Here we look at 6 crystals with the fluorite structure. The table shows their density and lattice parameter a. We calculated these values with PBEsol+D4, using VASP.

| crystal | density (g/cm³) | a (Å) |
|---|---|---|
| HfO2 | 11.14 | 5.007 |
| PbO2 | 10.61 | 5.311 |
| SnO2 | 7.68 | 5.070 |
| NiSi2 | 4.95 | 5.362 |
| SrCl2 | 3.24 | 6.877 |
| MgH2 | 1.69 | 4.698 |

The lattice parameter a is largest for SrCl2. Its value is 6.877 Å. The lattice parameter a is smallest for MgH2. Its value is 4.698 Å. Does the density depend on the lattice parameter a here? The table gives no clear sign of it. The lattice parameter a hardly differs between PbO2 (5.311 Å) and NiSi2 (5.362 Å). The density differs clearly: 10.61 g/cm³ for PbO2, 4.95 g/cm³ for NiSi2.